Listed are 6 films with (101) faces with their ionisation energy and band gap, each calculated with PBE0@PBE in GPAW. The geometries come from an earlier relaxation with PBE.

| crystal | crystal structure | film | ionisation energy (eV) | band gap (eV) |
|---|---|---|---|---|
| Bi2SeO2(101) | I4/mmm | 11.2 Å | 5.530 | 2.7 |
| NaGaSe2(101) | I4/mcm | 9.9 Å | 6.384 | 3.5 |
| PtS(101) | P4_2/mmc | 12.2 Å | 6.692 | 2.1 |
| MgZnO2(101) | I4_1/amd | 7.7 Å | 7.245 | 3.8 |
| HfSnO4(101) | I4_1/amd | 9.7 Å | 8.077 | 4.4 |
| CaCdF4(101) | P4/mmm | 9.5 Å | 10.119 | 7.0 |

A larger band gap mostly goes with a higher ionisation energy. The tendency does not hold for Bi2SeO2(101) and PtS(101): the band gap of Bi2SeO2(101) is larger (2.7 eV against 2.1 eV), but its ionisation energy, 5.530 eV, is lower than that of PtS(101), 6.692 eV. The band gap ranges from 2.1 eV for PtS(101) to 7.0 eV for CaCdF4(101).